## Calculated change in volume per atom and distance to the site's neighbours in tin-doped crystals

Each row holds one of 9 tin-doped crystals. The columns give change in volume per atom and distance to the site's neighbours. The values come from calculations with PBEsol in VASP 6.6.1.

| crystal | crystal structure | defect | change in volume (%) | mean distance to neighbours (Å) |
|---|---|---|---|---|
| Na4HgP2 | R-3m | Sn-doped, cell of 28 atoms | 3.394 | 2.65 |
| Ga3AsP2 | P3m1 | Sn-doped, cell of 24 atoms | 2.848 | 2.53 |
| GaIn2Sb2As | Pmn2_1 | Sn-doped, cell of 24 atoms | 1.820 | 2.73 |
| GaAl3N4 | P-42m | Sn-doped, −3% biaxial strain in the (001) plane, cell of 32 atoms | 1.396 | 2.05 |
| ScIn3O6 | R3 | Sn-doped, cell of 40 atoms | 1.156 | 2.12 |
| AlGaInSb3 | Cm | Sn-doped, cell of 24 atoms | 0.971 | 2.87 |
| Tl3AsS3 | R3m | Sn-doped, +1.6% biaxial strain in the (0001) plane, cell of 28 atoms | 0.458 | 2.46 |
| Al5Sb4As | R3m | Sn-doped, cell of 40 atoms | 0.017 | 2.64 |
| AlGaIn2Sb4 | Pmm2 | Sn-doped, cell of 32 atoms | −0.071 | 2.70 |

Across this table, knowing the distance to the site's neighbours of a crystal says little about its change in volume per atom.